Point defects in crystals that contain zinc and their maximum shift of a host atom, defect formation energy and gap between filled and empty levels

The table lists the maximum shift of a host atom, defect formation energy and gap between filled and empty levels of 10 point defects in crystals that contain zinc. All values were calculated with PBE in VASP.

| crystal | crystal structure | defect | max. shift of a host atom (Å) | defect formation energy (eV) | gap between filled and empty levels (eV) |
|---|---|---|---|---|---|
| ZnIn2S4 | spinel | Zn-on-In antisite, cell of 28 atoms | 0.1 | 1.3 | 0.0 |
| MgZn2CdTe2Se2 | Cmm2 | Mg-on-Zn antisite, cell of 32 atoms | 0.1 | -1.0 | 1.0 |
| Mg3Zn4CdO8 | Pm | O vacancy (site 4 of 6), cell of 31 atoms | 0.4 | 3.5 | 1.9 |
| MgZnAl4O8 | F-43m | O vacancy (next to 3 Al and 1 Zn), cell of 27 atoms | 0.5 | 5.6 | 2.5 |
| Mg2Zn3CdS6 | P3m1 | S vacancy (site 2 of 6), cell of 35 atoms | 0.5 | 3.7 | 1.8 |
| MgZn5O6 | Cm | Zn interstitial, cell of 25 atoms | 0.6 | 3.6 | 0.4 |
| ZnGa2O4 | spinel | O interstitial, cell of 29 atoms | 0.7 | 2.4 | 1.3 |
| MgZnSeS | P3m1 | S vacancy, cell of 35 atoms | 0.7 | 3.6 | 1.6 |
| Zn3AlGaO6 | R3m | Zn interstitial, cell of 34 atoms | 1.3 | 3.3 | 1.2 |
| ZnCdO2 | R3m | Zn interstitial, cell of 29 atoms | 2.0 | 1.0 | 0.0 |

The 6 crystals that contain oxygen have a mean maximum shift of a host atom of 0.9 Å. The others have a mean of 0.3 Å. No clear relation between the gap between filled and empty levels and the maximum shift of a host atom is apparent in these data. All defects are neutral, and their energies refer to exchange of atoms with the pure elements.